Crystals that contain phosphorus: volume per atom and density of states near the Fermi level

Below you'll find volume per atom and density of states near the Fermi level for 7 crystals that contain phosphorus. These are calculated values. I used VASP with r2SCAN+D3(BJ).

| crystal | structure | volume per atom (Å³) | DOS within 0.2 eV of the Fermi level (states/eV per atom) |
|---|---|---|---|
| SiP2C | Pmn2_1 | 14.54 | 0.057 |
| GeP | R-3m | 21.61 | 0.035 |
| AlSb2P3 | I-4m2 | 24.76 | 0.236 |
| AlPTe4 | I222 | 34.23 | 0.124 |
| Ca2P | R-3m | 34.26 | 0.508 |
| KP3 | I4/mcm | 45.60 | 2.522 |
| Ba2P | R-3m | 49.73 | 0.483 |

SiP2C has the smallest volume per atom here, 14.54 Å³. At the other end is Ba2P, with 49.73 Å³. Crystals with a larger volume per atom mostly have a higher density of states near the Fermi level as well. It's a tendency, not a rule. Compare GeP with SiP2C. GeP has a larger volume per atom (21.61 Å³ against 14.54 Å³). Its density of states near the Fermi level, though, is lower: 0.035 states/eV per atom against 0.057 states/eV per atom.